**Mean nearest-neighbour distance and surface energy across films with (11-20) faces**

This entry collects the mean nearest-neighbour distance and surface energy of 10 films with (11-20) faces. All values come from PET-OMat-S calculations run in UPET 0.3.1.

```
crystal          crystal structure   film  mean nearest-neighbour distance (Å)  surface energy (J/m²)
AlBPN(11-20)                  P3m1  7.9 Å                               1.7174                    1.2
ZrTiN2(11-20)                P-6m2  6.1 Å                               2.0473                    2.0
Ga2AsN(11-20)                 P3m1  7.3 Å                               2.0507                    0.0
B2SbAs(11-20)                  R3m  7.1 Å                               2.0995                    1.2
AlAs(11-20)               wurtzite  4.0 Å                               2.4202                    0.6
FeNi(11-20)                   R-3m  6.3 Å                               2.4223                    2.3
GaIn3P4(11-20)                 R3m  6.1 Å                               2.4854                    0.6
ZrS(11-20)                 WC type  8.6 Å                               2.5918                    1.3
Ga4InSb5(11-20)                R3m  8.9 Å                               2.7007                    0.4
Y3Si2I(11-20)                P-3m1  6.2 Å                               2.8485                    1.1
```

- The mean nearest-neighbour distance and the surface energy show no clear relation in this table.
- Of the crystals in the table, FeNi(11-20) has the highest surface energy, at 2.3 J/m², and Ga2AsN(11-20) has the lowest, at 0.0 J/m².
- A near match in mean nearest-neighbour distance (2.0473 Å for ZrTiN2(11-20), 2.0507 Å for Ga2AsN(11-20)) does not carry over to the surface energy, which is 2.0 J/m² for ZrTiN2(11-20) and 0.0 J/m² for Ga2AsN(11-20).